Results for crystals that contain silicon: density and volume per atom

The table lists density and volume per atom for 7 crystals that contain silicon, calculated with PBE in VASP. The column of mean atomic mass needs no calculation, since the formula fixes it.

```json
[
  {"crystal": "SiSn5 (F-43m)", "density (g/cm³)": 6.17, "mean atomic mass (u)": 103.61, "volume per atom (Å³)": 27.9},
  {"crystal": "Mo3Si (Im-3m)", "density (g/cm³)": 7.68, "mean atomic mass (u)": 78.98, "volume per atom (Å³)": 17.1},
  {"crystal": "Si3Sn (P-4m2)", "density (g/cm³)": 3.52, "mean atomic mass (u)": 50.74, "volume per atom (Å³)": 23.9},
  {"crystal": "ZrTi2Si2 (P6/mmm)", "density (g/cm³)": 2.78, "mean atomic mass (u)": 48.63, "volume per atom (Å³)": 29.1},
  {"crystal": "SiGeO4 (P4_2/mnm)", "density (g/cm³)": 2.31, "mean atomic mass (u)": 27.45, "volume per atom (Å³)": 19.7},
  {"crystal": "Si3B (Fm-3m)", "density (g/cm³)": 3.13, "mean atomic mass (u)": 23.77, "volume per atom (Å³)": 12.6},
  {"crystal": "Si3B4 (P-43m)", "density (g/cm³)": 1.86, "mean atomic mass (u)": 18.21, "volume per atom (Å³)": 16.2}
]
```

- Where the density is higher, the mean atomic mass is usually higher too.
- An exception: Mo3Si has the higher density (7.68 g/cm³ against 6.17 g/cm³ for SiSn5) but a lower mean atomic mass (78.98 u against 103.61 u).
- Although the atoms of SiSn5 are heavier, SiSn5 is the less dense of the two. Its volume per atom, 27.9 Å³, exceeds that of Mo3Si, 17.1 Å³, and this accounts for the difference.
- Mo3Si shows the highest density here (7.68 g/cm³), while Si3B4 shows the lowest (1.86 g/cm³).